# Density of states near the Fermi level and mean nearest-neighbour distance of crystals that contain gallium

Values of density of states near the Fermi level and mean nearest-neighbour distance for 12 crystals that contain gallium are given below. They were computed with SIESTA using LDA. Unlike the other columns, mean atomic mass does not come from the calculations but from the formula.

```
crystal	mean atomic mass (u)	DOS within 0.2 eV of the Fermi level (states/eV per atom)	mean nearest-neighbour distance (Å)
Ga3InAsN3 (P3m1)	55.12	0.1	2.034
Ga5As4N (R3m)	66.23	0.1	2.292
Ga2Pb (CdI2 type)	115.55	0.4	2.804
GaAgTeSe (Pm)	96.04	0.4	2.666
ScGa3C3 (P-6m2)	41.45	0.5	2.000
Li2GaAu (F-43m)	70.14	0.3	2.634
Ga2PN (R3m)	46.11	0.1	2.057
GaSb3Te5S (R3m)	110.51	0.2	2.909
VGaGe2 (R3m)	66.48	0.7	2.675
GaNi2Bi (Pmc2_1)	99.02	0.3	2.431
GaSb (rock salt)	95.74	0.6	2.844
VGaSi2 (R3m)	44.21	0.8	2.523
```

Mean nearest-neighbour distance ranges from 2.000 Å for ScGa3C3 to 2.909 Å for GaSb3Te5S. The data show a general tendency for mean atomic mass to increase as mean nearest-neighbour distance increases. VGaGe2 and GaNi2Bi do not follow this tendency. The mean nearest-neighbour distance of VGaGe2 is larger (2.675 Å vs. 2.431 Å), yet its mean atomic mass is lower than that of GaNi2Bi (66.48 u vs. 99.02 u).